### Volume per atom and transverse speed of sound calculated for crystals of four elements

The table below gives volume per atom and transverse speed of sound for 8 crystals of four elements. All values were obtained from PBEsol calculations carried out in VASP.

```
crystal	structure	volume per atom (Å³)	transverse speed of sound (km/s)
Li2MoGeO6	R-3	9.5	4.707
SrGe2PbO6	Fm-3m	11.2	3.854
Ru2SnSeS2	Pc	17.4	3.294
Al2GaBAs4	Pmm2	20.4	3.282
Ga2InSbAs2	I-4m2	26.5	2.412
AlAgTeSe	I2_12_12_1	26.9	1.812
CdSnPbCl6	P312	27.9	1.556
CdHg2Te2Se	P3m1	32.6	1.382
```

The values of the volume per atom span a range between Li2MoGeO6, at 9.5 Å³, and CdHg2Te2Se, at 32.6 Å³. The volume per atom and the transverse speed of sound put the crystals in precisely opposite order.